Listed below are 13 crystals of three elements together with their formation energy and mean nearest-neighbour distance, as calculated with PET-OMAD-S+D3(BJ) using UPET.

\begin{tabular}{lrrr}
\hline
crystal & structure & formation energy (eV/atom) & mean nearest-neighbour distance (Å) \\
\hline
TiPtSi & half-Heusler & -0.96 & 2.51 \\
ZnSnAs2 & I-42d & -0.09 & 2.47 \\
Ga4InAs5 & I-4m2 & -0.23 & 2.45 \\
Ru2SiGe & P2\_1 & -0.58 & 2.40 \\
Zn6Se5S & Cm & -0.64 & 2.37 \\
AlCuSe2 & I-42d & -0.52 & 2.37 \\
Al4AsP3 & P-43m & -0.47 & 2.36 \\
ZnGa2S4 & I-42m & -0.84 & 2.28 \\
AlCuS2 & I-42d & -0.88 & 2.25 \\
Al3As2N & P3m1 & -0.39 & 2.16 \\
Ba3ReH7 & P6\_3/mmc & -0.42 & 2.08 \\
GeSnC2 & Cm & 0.54 & 2.01 \\
ScGaN2 & Pmc2\_1 & -1.22 & 1.96 \\
\hline
\end{tabular}

The values in the table reveal no clear connection between formation energy and mean nearest-neighbour distance.